# Crystals that contain rhodium: maximum atomic spin moment and density

Calculations with PBEsol in the unnamed code gave maximum atomic spin moment and density for 14 crystals that contain rhodium. The results are listed below.

```
crystal	structure	max. spin moment of an atom (μB)	density (g/cm³)
Cu2PtRh	P4/mmm	0.571	13.7
Ni2Rh7	P-31m	0.097	12.0
DyRh3C	Pm-3m	4.832	11.5
CuAgRhRu	F-43m	0.715	11.2
CoRh	WC type	1.913	10.9
V2CrRh5	Imm2	1.232	10.6
Ni3Ag4Rh	R3m	0.614	10.6
Co10NiRh5	Pm	1.773	10.4
Mn2CoRhGe2	P-6m2	2.688	9.1
Fe4Co3Rh	P4/mmm	2.824	9.1
MnRhSb6	C2/m	2.061	7.5
FeRh2S4	C2/m	1.033	6.3
MnRhB2P2	Pm	1.476	6.1
SrCaRh3O8	R3m	0.095	5.5
```

Sorting by maximum atomic spin moment gives no clear order in the density.